The table lists the maximum shift of a host atom and outward shift of the neighbours of 10 point defects in crystals that contain gallium, which I calculated with GFN1-xTB in tblite 0.8.0.

| crystal | crystal structure | defect | max. shift of a host atom (Å) | mean outward shift of neighbours (Å) |
|---|---|---|---|---|
| Al2Ga3P5 | R3m | Ga-on-Al antisite (site 2 of 2), cell of 30 atoms | 0.06 | 0.06 |
| Ga3As2P | P3m1 | P-on-As antisite (site 1 of 2), −0.75% biaxial strain in the (0001) plane, cell of 24 atoms | 0.04 | −0.04 |
| AlGa5As5P | Pm | Al-on-Ga antisite (site 2 of 5), cell of 24 atoms | 0.06 | −0.06 |
| GaAlAs2 | P-4m2 | Al-on-Ga antisite, cell of 64 atoms | 0.07 | −0.07 |
| Ga4SbAs3 | R3m | Ga vacancy (site 3 of 4), cell of 31 atoms | 0.13 | −0.11 |
| AlGa2As3 | Cm | Ga vacancy (site 2 of 4), cell of 23 atoms | 0.14 | −0.12 |
| AlGa4As5 | Cm | Ga vacancy (site 4 of 4), cell of 29 atoms | 0.18 | −0.15 |
| Ga5BAs6 | Pmm2 | Ga vacancy (site 3 of 3), cell of 23 atoms | 0.21 | −0.16 |
| GaAs | zinc blende | As vacancy, cell of 53 atoms | 0.69 | −0.23 |
| CaGa4O7 | C2/c | O vacancy (site 3 of 4), cell of 23 atoms | 0.33 | −0.25 |

Broadly, the maximum shift of a host atom falls as the outward shift of the neighbours rises across the table, though not in every case. An exception to this tendency: the Ga-on-Al antisite in Al2Ga3P5 has an outward shift of the neighbours of 0.06 Å, above the −0.04 Å of the P-on-As antisite in Ga3As2P, but its maximum shift of a host atom (0.06 Å) is larger than that of the P-on-As antisite in Ga3As2P (0.04 Å). The 3 crystals that contain phosphorus have a mean maximum shift of a host atom of 0.05 Å, the others one of 0.25 Å. The As vacancy in GaAs has the largest maximum shift of a host atom in the table (0.69 Å), and the P-on-As antisite in Ga3As2P has the smallest maximum shift of a host atom (0.04 Å).